The table covers 12 crystals that contain antimony. Its columns give the effective electron mass and mean nearest-neighbour distance. Every value comes from a calculation with optB88-vdW in CP2K.

```
crystal       structure  electron mass (mₑ)  mean nearest-neighbour distance (Å)
Ga5SbAsP3            P1                0.04                                 2.44
Al6BiSb5          P-4m2                0.06                                 2.71
SnBiSbTe4           R3m                0.13                                 3.15
ScPtSb     half-Heusler                0.13                                 2.78
AlSb           wurtzite                0.15                                 2.69
GeBiSbTe4           R3m                0.17                                 3.05
SrPbSbI             R3m                0.28                                 3.23
Al7Sb2P5            R3m                0.35                                 2.42
Al6SbP5            P3m1                0.37                                 2.41
TaSbCl8            Cmmm                0.57                                 2.40
AuSbF4             Cmmm                0.69                                 2.27
CsSbP2O8            P-3                1.13                                 1.72
```

In most pairs of crystals, the one with the larger mean nearest-neighbour distance has the smaller effective electron mass. SrPbSbI is an exception. Its mean nearest-neighbour distance is larger than that of Ga5SbAsP3, 3.23 Å against 2.44 Å. Yet its effective electron mass is larger, 0.28 mₑ against 0.04 mₑ.

The mean nearest-neighbour distance is almost equal for Ga5SbAsP3 (2.44 Å) and TaSbCl8 (2.40 Å). The effective electron mass is not: 0.04 mₑ for Ga5SbAsP3, 0.57 mₑ for TaSbCl8. In effective electron mass, CsSbP2O8 leads the table with 1.13 mₑ. Ga5SbAsP3 comes last with 0.04 mₑ. Averaged over the 3 crystals that contain bismuth, the effective electron mass is 0.12 mₑ. Averaged over the others, it is 0.41 mₑ.

Some of these crystals exist only on paper. Calculations of this kind do not show which can be made.